So we have 15 crystals of three elements. For each, the table shows the transverse speed of sound and elastic constant C33, calculated with PBE. The code was VASP.

```
crystal             transverse speed of sound (km/s)  C33 (GPa)
NbVC2 (P4/mmm)                                   5.5        643
Nb2BP (P6_3/mmc)                                 4.6        393
GaBP2 (R3m)                                      4.5        266
Hf2TiC3 (P-3m1)                                  4.1        462
SrAs2O6 (P-31m)                                  3.5        141
Al5Ni3Cu2 (P4/mmm)                               3.4        164
Ga2CO (P3m1)                                     3.3        199
TaCoRu2 (P4/mmm)                                 3.1        366
Ge2SeS (R-3m)                                    3.0        104
ZrWC (P3m1)                                      2.7        410
Mg2SnSe3 (P-3m1)                                 2.6         99
MgZnSe2 (P3m1)                                   2.2         90
NaInS (P4/mmm)                                   2.0        100
CdHgS2 (R3m)                                     1.7         84
Ga2HgTe4 (I-4)                                   1.6         40
```

Which crystal has the highest elastic constant C33? That's NbVC2, at 643 GPa. The lowest belongs to Ga2HgTe4, at 40 GPa. Now compare the transverse speed of sound with the elastic constant C33. A higher transverse speed of sound mostly comes with a higher elastic constant C33.

The trend isn't perfect. Compare SrAs2O6 with ZrWC. Transverse speed of sound: 3.5 km/s and 2.7 km/s. Elastic constant C33: 141 GPa and 410 GPa. So SrAs2O6 has the higher transverse speed of sound, but its elastic constant C33 is lower. Now group them. Crystals that contain carbon: 4 of them, mean elastic constant C33 428 GPa. All the others: mean elastic constant C33 168 GPa.